Let's start with the table. It holds the surface energy, ionisation energy, electron affinity and maximum atomic spin moment of 7 films that contain tellurium, all computed with PBEsol in VASP 6.6.1.

```
crystal	crystal structure	film	surface energy (J/m²)	ionisation energy (eV)	electron affinity (eV)	max. spin moment of an atom (μB)
MnZnTe2(11-20)	R3m	4.3 Å	0.316	4.773	4.26	4.27
MnHgTeSe(11-20)	P3m1	6.6 Å	0.273	4.817	4.63	4.25
CrCdTe2(010)	R3m	4.5 Å	0.281	4.185	4.16	3.63
Tl2FeGeTe4(100)	I-42m	8.2 Å	0.196	4.838	4.55	3.13
MnCdTeSe(11-20)	R3m	8.7 Å	0.291	4.744	4.47	4.30
CrPtTe4(10-10)	P-3m1	3.4 Å	0.504	4.876	4.38	3.55
CrAgTeSe(11-20)	R3m	4.3 Å	0.279	5.272	5.19	3.14
```

The maximum atomic spin moment is largest for MnCdTeSe(11-20) (4.30 μB) and smallest for Tl2FeGeTe4(100) (3.13 μB). Roughly speaking, the crystals with the larger maximum atomic spin moment are the ones with the lower ionisation energy, though there are exceptions.

MnZnTe2(11-20) and CrCdTe2(010) go against the trend. MnZnTe2(11-20) has the larger maximum atomic spin moment of the two (4.27 μB versus 3.63 μB), but its ionisation energy of 4.773 eV is higher than the 4.185 eV we get for CrCdTe2(010). Group the crystals into those that contain manganese, 3 of them, and the others. The mean maximum atomic spin moment is 4.27 μB for the first group and 3.36 μB for the second.